Below are the work function and density of states near the Fermi level of 12 films that contain carbon. The values come from PBEsol calculations done in Quantum ESPRESSO, not from measurement.

```json
[
  {"crystal": "HfTiC(11-20)", "crystal structure": "R3m", "film": "6.3 Å", "work function (eV)": 3.2, "DOS within 0.2 eV of the Fermi level (states/eV per atom)": 0.971},
  {"crystal": "Ti4CO(110)", "crystal structure": "–", "film": "7 Å, Ti at the surface", "work function (eV)": 3.3, "DOS within 0.2 eV of the Fermi level (states/eV per atom)": 1.254},
  {"crystal": "Zr3MoC4(010)", "crystal structure": "C2/m", "film": "8.1 Å", "work function (eV)": 3.4, "DOS within 0.2 eV of the Fermi level (states/eV per atom)": 0.336},
  {"crystal": "TaNbCN(010)", "crystal structure": "Pmm2", "film": "11.0 Å", "work function (eV)": 3.5, "DOS within 0.2 eV of the Fermi level (states/eV per atom)": 0.377},
  {"crystal": "ZrHfC2(11-20)", "crystal structure": "R-3m", "film": "8.2 Å", "work function (eV)": 3.7, "DOS within 0.2 eV of the Fermi level (states/eV per atom)": 0.433},
  {"crystal": "TiTa2C3(100)", "crystal structure": "C2/m", "film": "13.2 Å", "work function (eV)": 3.8, "DOS within 0.2 eV of the Fermi level (states/eV per atom)": 0.313},
  {"crystal": "V2AlC(11-20)", "crystal structure": "P6_3/mmc", "film": "5.8 Å", "work function (eV)": 4.0, "DOS within 0.2 eV of the Fermi level (states/eV per atom)": 0.596},
  {"crystal": "TaMoCN(11-20)", "crystal structure": "P-6m2", "film": "4.4 Å", "work function (eV)": 4.1, "DOS within 0.2 eV of the Fermi level (states/eV per atom)": 0.652},
  {"crystal": "ZrTiC2(010)", "crystal structure": "Pmmn", "film": "9.0 Å", "work function (eV)": 4.2, "DOS within 0.2 eV of the Fermi level (states/eV per atom)": 0.161},
  {"crystal": "NbGaC2(11-20)", "crystal structure": "P-3m1", "film": "7.0 Å", "work function (eV)": 4.3, "DOS within 0.2 eV of the Fermi level (states/eV per atom)": 0.255},
  {"crystal": "Si3C(11-20)", "crystal structure": "R3m", "film": "9.9 Å", "work function (eV)": 4.8, "DOS within 0.2 eV of the Fermi level (states/eV per atom)": 0.306},
  {"crystal": "Si2GeC(11-20)", "crystal structure": "R3m", "film": "5.0 Å", "work function (eV)": 4.9, "DOS within 0.2 eV of the Fermi level (states/eV per atom)": 0.301}
]
```

In most cases, the crystal with the larger work function has the lower density of states near the Fermi level. Against the tendency, the density of states near the Fermi level of TaMoCN(11-20) is higher than that of Zr3MoC4(010) (0.652 states/eV per atom against 0.336 states/eV per atom), even though TaMoCN(11-20) has the larger work function (4.1 eV against 3.4 eV). The tendency also fails for V2AlC(11-20) and TaNbCN(010). Although the work function of V2AlC(11-20) (4.0 eV) is larger than that of TaNbCN(010) (3.5 eV), the density of states near the Fermi level of V2AlC(11-20) (0.596 states/eV per atom) is higher than that of TaNbCN(010) (0.377 states/eV per atom). The largest work function belongs to Si2GeC(11-20), at 4.9 eV. The smallest belongs to HfTiC(11-20), at 3.2 eV.